The table listed the lattice parameter c, static permittivity and lattice parameter b of 6 crystals of space group Cc that contain nitrogen, calculated with r2SCAN in the unnamed code.

| crystal | c (Å) | static relative permittivity | b (Å) |
|---|---|---|---|
| HfSi3Ge2N8 | 5.92 | 9.16 | 14.191 |
| Si3Ge2SnN8 | 5.88 | 9.11 | 14.113 |
| ZrSi3Ge2N8 | 5.93 | 9.44 | 14.230 |
| Si3GeSn2N8 | 5.94 | 9.96 | 14.319 |
| Si3Ge3N8 | 5.77 | 8.40 | 13.846 |
| Si3Sn3N8 | 5.97 | 11.98 | 14.658 |

The ranking by lattice parameter b matched the ranking by lattice parameter c without a single exception. The largest lattice parameter c was calculated for Si3Sn3N8, at 5.97 Å, and the smallest lattice parameter c for Si3Ge3N8, at 5.77 Å.